### Maximum shift of a host atom, outward shift of the neighbours and density of states near the Fermi level of sulfur vacancies in crystals that contain sulfur

Below are calculated maximum shift of a host atom, outward shift of the neighbours and density of states near the Fermi level for 7 sulfur vacancies in crystals that contain sulfur. Method: rVV10, program: unnamed code.

| crystal | crystal structure | defect | max. shift of a host atom (Å) | mean outward shift of neighbours (Å) | DOS within 0.4 eV of the Fermi level (states/eV per atom) |
|---|---|---|---|---|---|
| ReMo3TeS7 | P3m1 | S vacancy (site 5 of 7), cell of 35 atoms | 0.1 | 0.0 | 0.263 |
| Pt5Se8S2 | Cm | S vacancy (site 1 of 2), cell of 29 atoms | 0.1 | 0.0 | 0.289 |
| Zr3Te2S4 | P3m1 | S vacancy (site 2 of 4), cell of 35 atoms | 0.1 | 0.1 | 0.377 |
| TaSn4S10 | P-3m1 | S vacancy (site 3 of 5), cell of 44 atoms | 0.1 | 0.0 | 0.274 |
| Nb2Sn2SeS7 | P3m1 | S vacancy (site 6 of 7), cell of 35 atoms | 0.4 | 0.4 | 0.363 |
| TaS2 | R3m | S vacancy (site 1 of 4), cell of 23 atoms | 0.3 | 0.3 | 0.574 |
| GaNiS2Br2 | Pmm2 | S vacancy (site 2 of 2), cell of 23 atoms | 0.3 | 0.2 | 0.371 |

On the whole, maximum shift of a host atom goes up with outward shift of the neighbours: where the outward shift of the neighbours is larger, the maximum shift of a host atom tends to be larger too.